Calculated maximum atomic spin moment and band gap on the k-point mesh of crystals of four elements

Below are calculated values for 9 crystals of four elements. The table gives the maximum atomic spin moment and band gap on the k-point mesh, computed with r2SCAN in VASP. The structures used here were relaxed with PBE+U before these calculations were made. Gaps under 0.1 eV are given as zero. The calculations do not give the mean atomic mass. It is derived from the formula of each crystal.

| crystal | structure | max. spin moment of an atom (μB) | gap on the k-point mesh (eV) | mean atomic mass (u) |
|---|---|---|---|---|
| SrMn2P2O8 | P-3 | 4.5 | 3.65 | 30 |
| Mg3MnSi2O8 | P2_1/c | 4.5 | 2.85 | 22 |
| Ba2CrAsO6 | Fm-3m | 2.8 | 0.54 | 50 |
| SrCaMn4O8 | Immm | 3.6 | 0.39 | 34 |
| Li2V3MnO10 | Pm | 2.7 | 0.28 | 24 |
| Li3Ti2VO6 | C2/m | 2.3 | 0.00 | 22 |
| CaMn2PbO6 | Amm2 | 2.9 | 0.00 | 45 |
| Ti7Cr2Ag2O19 | C2/m | 2.5 | 0.00 | 32 |
| ZnCr3NiO8 | Cmc2_1 | 2.3 | 0.00 | 31 |

The 5 crystals that contain manganese have a mean band gap on the k-point mesh of 1.43 eV. The others have a mean of 0.14 eV. In general, a larger band gap on the k-point mesh goes with a larger maximum atomic spin moment. Li2V3MnO10 and CaMn2PbO6 go against this. Li2V3MnO10 has a larger band gap on the k-point mesh (0.28 eV against 0.00 eV), yet its maximum atomic spin moment is smaller (2.7 μB against 2.9 μB).